Calculated volume per atom and Young's modulus for crystals that contain silicon

Each row is one of 6 crystals that contain silicon. The columns give volume per atom and Young's modulus. Every value was calculated with PBEsol, using the unnamed code. Not all of these crystals are known to be makeable. The calculations do not settle this. Some exist only on paper.

| crystal | volume per atom (Å³) | Young's modulus (GPa) |
|---|---|---|
| ZrSiGeSnO8 (P-1) | 10.4 | 291.52 |
| Ge2SiN4 (Cc) | 10.7 | 289.11 |
| HfTiSi4 (F222) | 14.8 | 265.62 |
| Si2Ge3SnN8 (C2) | 11.3 | 248.08 |
| Ca6AuSiN2 (Fm-3m) | 21.6 | 99.49 |
| AlAgSiS4 (I-4) | 21.4 | 51.31 |

The highest Young's modulus belongs to ZrSiGeSnO8, at 291.52 GPa. The lowest belongs to AlAgSiS4, at 51.31 GPa. The trend is negative. A larger volume per atom usually comes with a lower Young's modulus. HfTiSi4 goes against this trend. Its volume per atom is larger than that of Si2Ge3SnN8, 14.8 Å³ against 11.3 Å³. Yet its Young's modulus is higher, 265.62 GPa against 248.08 GPa. Of the crystals listed, 3 contain germanium. On average, their Young's modulus is 276.24 GPa. For the others it is 138.81 GPa.